# The mean nearest-neighbour distance and band gap of films with (001) faces that contain silicon from calculation

I calculated the mean nearest-neighbour distance and band gap of 6 films with (001) faces that contain silicon with r2SCAN+D3(BJ)-ATM, using the unnamed code, and collect the results in the table below.

| crystal | crystal structure | film | mean nearest-neighbour distance (Å) | band gap (eV) |
|---|---|---|---|---|
| SiGeN2O(001) | P2_1 | 19.2 Å | 1.69 | 3.283 |
| SiO2(001) | P4_2/mnm | 6.7 Å | 1.70 | 3.296 |
| ZrSiO4(001) | – | 13 Å, O at the surface | 1.73 | 4.580 |
| Zr5Si5S4O16(001) | – | 13 Å, S at the surface | 1.79 | 1.680 |
| Zr5Si5Se4O16(001) | – | 13 Å, Se at the surface | 1.81 | 0.698 |
| RuSi(001) | P2_13 | 7.1 Å | 2.40 | 0.000 |

In this set, the band gap is largest for ZrSiO4(001) and smallest for RuSi(001), at 4.580 eV and 0.000 eV respectively. Crystals with a larger band gap tend to have a smaller mean nearest-neighbour distance, although the trend is not strict. I find a departure from this tendency in ZrSiO4(001) and SiGeN2O(001). The band gap is 4.580 eV for ZrSiO4(001) and 3.283 eV for SiGeN2O(001), so it is larger for ZrSiO4(001), yet the mean nearest-neighbour distance of ZrSiO4(001), 1.73 Å, is larger than the 1.69 Å of SiGeN2O(001).